Table 1 lists the density of states near the Fermi level and Fermi velocity of 10 crystals of space group R-3m, calculated at the WC level with FLEUR. Prior to these calculations, all structures were relaxed with LDA. The mean atomic mass is not a calculated quantity but follows directly from the chemical formula.

```
crystal	mean atomic mass (u)	DOS within 0.2 eV of the Fermi level (states/eV per atom)	mean Fermi velocity (×10⁵ m/s)
W2N	127	0.543	4.100
Ta2N	125	0.585	4.328
Fe3Pt	91	0.767	4.000
Ru2N	72	0.977	4.705
Mo2N	69	0.559	4.171
Fe3Pd	68	0.772	3.724
FeNi	57	1.056	3.345
MnNi	57	1.570	2.932
Fe3Co	57	0.896	3.608
MnFe3	56	1.171	2.898
```

At 1.570 states/eV per atom, the density of states near the Fermi level of MnNi is the highest in the table. That of W2N, 0.543 states/eV per atom, is the lowest. There is a clear tendency for the density of states near the Fermi level to be lower in crystals whose mean atomic mass is higher. One departure from this trend involves Fe3Pt and Mo2N: although the mean atomic mass of Fe3Pt is higher (91 u versus 69 u), its density of states near the Fermi level, 0.767 states/eV per atom, is higher than that of Mo2N, 0.559 states/eV per atom. The 4 crystals that contain nitrogen have a mean density of states near the Fermi level of 0.666 states/eV per atom, compared with 1.039 states/eV per atom for the rest.